The following table gives calculated values of the transverse speed of sound, elastic constant C12, Poisson's ratio and lattice parameter a for 13 crystals with the cubic perovskite structure. All calculations were carried out with PBEsol in Quantum ESPRESSO.

| crystal | transverse speed of sound (km/s) | C12 (GPa) | Poisson's ratio | a (Å) |
|---|---|---|---|---|
| BaPbO3 | 2.836 | 58.4 | 0.26 | 4.28 |
| SrTaO3 | 3.249 | 91.0 | 0.31 | 4.02 |
| BaLiH3 | 3.284 | 14.8 | 0.12 | 3.95 |
| SrSnO3 | 3.884 | 83.0 | 0.25 | 4.06 |
| ZrSnO3 | 3.563 | 92.0 | 0.30 | 4.13 |
| AlGaO3 | 3.795 | 128.7 | 0.33 | 3.64 |
| RbCaF3 | 2.850 | 21.8 | 0.27 | 4.43 |
| SrGeO3 | 4.512 | 112.0 | 0.21 | 3.80 |
| TiSnO3 | 3.938 | 127.6 | 0.29 | 3.90 |
| BaIrO3 | 2.661 | 145.3 | 0.33 | 4.01 |
| CsCaH3 | 2.574 | 10.7 | 0.18 | 4.54 |
| SrMoO3 | 3.679 | 119.3 | 0.32 | 3.95 |
| LaGaO3 | 3.867 | 123.4 | 0.26 | 3.86 |

Where the lattice parameter a was larger, the transverse speed of sound was mostly lower. This did not hold for SrSnO3 and BaLiH3. The lattice parameter a of SrSnO3 was larger (4.06 Å against 3.95 Å), while its transverse speed of sound was higher (3.884 km/s against 3.284 km/s). A further exception was ZrSnO3. Its lattice parameter a (4.13 Å) was larger than that of BaIrO3 (4.01 Å), yet its transverse speed of sound (3.563 km/s) was higher than the 2.661 km/s found for BaIrO3.